## Bulk modulus, minimum optical phonon frequency and Young's modulus computed for crystals of space group Cmm2

What follows is a table of bulk modulus, minimum optical phonon frequency and Young's modulus for 9 crystals of space group Cmm2, computed with SevenNet-l3i5 in SevenNet.

```
crystal,bulk modulus (GPa),min. optical phonon at Γ (cm⁻¹),Young's modulus (GPa)
ZrAg2PbTe4,12,28,9.46
SiGePb2O8,132,75,163.53
HfGe2SnO8,195,108,263.10
Hf2TiNbO8,203,80,217.57
MnFe2Co8Ni,205,100,222.68
Hf2SiGeO8,213,109,295.00
NbIr2RuO8,226,108,191.93
W2SiGeO8,227,129,264.40
MnFe2NiB2,242,57,265.86
```

On the whole, the bulk modulus goes up with the Young's modulus: where the Young's modulus is higher, the bulk modulus is mostly higher too. The tendency does not hold for HfGe2SnO8 and NbIr2RuO8. Although HfGe2SnO8 has a higher Young's modulus (263.10 GPa against 191.93 GPa), its bulk modulus (195 GPa) is lower than that of NbIr2RuO8 (226 GPa). The same kind of exception shows up for Hf2SiGeO8 and W2SiGeO8. Going by Young's modulus, Hf2SiGeO8 is ahead with 295.00 GPa to 264.40 GPa, and still its bulk modulus of 213 GPa is lower than the 227 GPa we get for W2SiGeO8. Of the crystals in the table, MnFe2NiB2 has the highest bulk modulus (242 GPa) and ZrAg2PbTe4 the lowest bulk modulus (12 GPa).

Keep in mind that calculations like these don't tell us whether all of these crystals can actually be made. Some of them exist only on paper.